## Progress table: density and volume per atom of crystals that contain bismuth

In this round I calculated density and volume per atom for 12 crystals that contain bismuth using VASP with r2SCAN, and I list the values here. Mean atomic masses follow from the formulas alone. They are not output of the calculations.

| crystal | structure | density (g/cm³) | volume per atom (Å³) | mean atomic mass (u) |
|---|---|---|---|---|
| BiVO4 | I4_1/amd | 6.25 | 14.35 | 53.99 |
| BiClO | P4/nmm | 7.54 | 19.12 | 86.81 |
| BBi | CsCl type | 9.54 | 19.14 | 109.89 |
| Pb5Bi2Te2S6 | P-3m1 | 7.42 | 28.39 | 126.77 |
| In4BiP3 | I-42m | 5.55 | 28.47 | 95.15 |
| ScBi2 | cubic Laves | 8.33 | 30.77 | 154.31 |
| BiTe | R-3m | 8.38 | 33.33 | 168.29 |
| In3BiSb2 | P3m1 | 6.07 | 36.35 | 132.83 |
| LaBi | rock salt | 7.83 | 36.89 | 173.94 |
| LuBi | zinc blende | 7.68 | 41.51 | 191.97 |
| BiTe | P6_3/mmc | 6.71 | 41.67 | 168.29 |
| LaBi | zinc blende | 5.73 | 50.41 | 173.94 |

The density ranges from 5.55 g/cm³ for In4BiP3 to 9.54 g/cm³ for BBi. I see no clear relation between mean atomic mass and density in this table.